None of the values in this table are measured. The effective electron mass and minimum direct gap of these 12 crystals that contain selenium come from TASK calculations carried out in GPAW. The structures used here had already been relaxed with another method, PBEsol. The mean atomic mass in the table is not a calculated result. It follows directly from the chemical formula.

```
crystal      structure  mean atomic mass (u)  electron mass (mₑ)  minimum direct gap (eV)
MgZnSe2            R3m                  61.9               0.204                     3.30
MgCd2SeS2         Imm2                  65.4               0.250                     3.24
Zn2Cd2SeS3        P3m1                  66.3               0.217                     2.73
ZnCd2SeS2         Imm2                  72.2               0.195                     2.62
Mg2Cd2TeSe3       P3m1                  79.7               0.219                     2.53
Cd6TeSe3S2        P31m                  91.9               0.165                     2.26
Mg2HgTe2Se       I-4m2                  97.2               0.199                     2.01
Zn2Cd2TeSe3       P3m1                  90.0               0.162                     1.92
Cd2HgSeS2         Imm2                  94.8               0.150                     1.53
Cd4TeSe2S         P3m1                  95.9               0.163                     1.39
ZnHgSe2           P3m1                 106.0               0.096                     1.01
Cd2Hg2SeS3        P3m1                 100.1               0.118                     0.90
```

In most cases, going to a crystal with a larger effective electron mass also brings a larger minimum direct gap. Mg2Cd2TeSe3 and MgZnSe2 run against this: Mg2Cd2TeSe3 has the larger effective electron mass (0.219 mₑ against 0.204 mₑ), yet its minimum direct gap is smaller (2.53 eV against 3.30 eV). If we sort the table by effective electron mass, MgCd2SeS2 comes out on top with 0.250 mₑ and ZnHgSe2 at the bottom with 0.096 mₑ.